The following bulk modulus and volume per atom of 14 crystals of space group P6_3/mmc were calculated with SIESTA at the LDA level. Mean atomic masses are taken from the formulas, not from the calculations.

| crystal | bulk modulus (GPa) | mean atomic mass (u) | volume per atom (Å³) |
|---|---|---|---|
| Sn | 46.2 | 118.71 | 34.29 |
| In | 49.8 | 114.82 | 24.67 |
| NaAuSe | 48.9 | 99.64 | 21.50 |
| CdSe | 62.3 | 95.69 | 26.27 |
| ZrSe2 | 45.7 | 83.06 | 24.12 |
| Ge | 68.5 | 72.63 | 22.68 |
| InCuO2 | 143.4 | 52.59 | 13.30 |
| Na3Sb | 23.1 | 47.68 | 27.38 |
| BAs | 62.7 | 42.87 | 17.62 |
| GaCuO2 | 173.1 | 41.32 | 10.62 |
| TiS2 | 58.3 | 37.33 | 17.73 |
| Na3As | 26.7 | 35.97 | 23.42 |
| Si | 93.5 | 28.09 | 19.96 |
| Na3P | 29.6 | 24.99 | 21.96 |

The bulk modulus of GaCuO2, 173.1 GPa, is the highest bulk modulus listed, while that of Na3Sb, 23.1 GPa, is the lowest bulk modulus. As a rule, though not strictly, the bulk modulus falls as the volume per atom rises in this table.

The tendency does not hold for CdSe and Na3P. With a larger volume per atom (26.27 Å³ against 21.96 Å³), CdSe still has a higher bulk modulus (62.3 GPa against 29.6 GPa). Another counterexample comes from Sn, whose volume per atom (34.29 Å³) is larger than that of Na3As (23.42 Å³). Its bulk modulus, however, is higher, at 46.2 GPa versus 26.7 GPa for Na3As. The mean bulk modulus is 32.1 GPa for the 4 crystals that contain sodium and 80.3 GPa for all others. In Na3P 29.6 GPa, Na3As 26.7 GPa, Na3Sb 23.1 GPa, one element moves down its group and the bulk modulus falls throughout.